This table gives calculated bulk modulus and transverse speed of sound for 14 crystals of three elements. The method is SevenNet-0, and the program is SevenNet.

| crystal | bulk modulus (GPa) | transverse speed of sound (km/s) |
|---|---|---|
| Ta3NbN4 (C2) | 331 | 3.362 |
| Zr3HfN4 (Pm-3m) | 267 | 3.408 |
| Ti2CN (P4/mmm) | 266 | 5.572 |
| HfWN2 (P-6) | 251 | 1.887 |
| AlCo3C (Pm-3m) | 226 | 3.413 |
| ZrSiO4 (I4_1/amd) | 202 | 4.495 |
| Ta2WSi6 (C222) | 194 | 2.650 |
| Zr3Ga2Cu4 (P-62m) | 130 | 2.138 |
| CoNiSn2 (Pmma) | 119 | 1.955 |
| MgNiCu (P3m1) | 106 | 2.410 |
| Ga2InP3 (I-4m2) | 69 | 2.586 |
| GePb3Se4 (P4/mmm) | 44 | 1.772 |
| GaIn4As5 (Imm2) | 43 | 1.872 |
| Na3AuO (Pm-3m) | 33 | 2.055 |

Crystals with a higher bulk modulus mostly have a higher transverse speed of sound as well. HfWN2 and Ga2InP3 go against the tendency. With 251 GPa against 69 GPa, the bulk modulus of HfWN2 is higher, while its transverse speed of sound, 1.887 km/s, is lower than that of Ga2InP3, 2.586 km/s. Ta3NbN4 has the highest bulk modulus in the table, 331 GPa, and Na3AuO has the lowest, at 33 GPa.